Below are band gaps of 9 crystals that contain sulfur, calculated with r2SCAN using VASP. Geometries come from an earlier relaxation with PBE. Only the mean atomic mass is not a calculated value. It follows from the formula.

| crystal | structure | band gap (eV) | mean atomic mass (u) |
|---|---|---|---|
| Al2S3 | P6_1 | 3.6 | 30.03 |
| Al2S3 | R-3c | 2.9 | 30.03 |
| LiAgSO4 | P6_3 | 3.2 | 30.12 |
| Y2GeS4 | I-4m2 | 1.5 | 54.10 |
| MgSnSeS | R3m | 0.7 | 63.51 |
| HfSnS4 | Imma | 0.7 | 70.91 |
| MnPbS3 | P6_3mc | 0.0 | 71.66 |
| Ni3Bi2S2 | C2/m | 0.0 | 94.02 |
| Cd2Pb8Te5S5 | Cm | 1.1 | 134.04 |

A larger band gap usually goes with a lower mean atomic mass. An exception: Cd2Pb8Te5S5 has a larger band gap than MnPbS3 (1.1 eV, 0.0 eV), and still its mean atomic mass is higher (134.04 u, 71.66 u).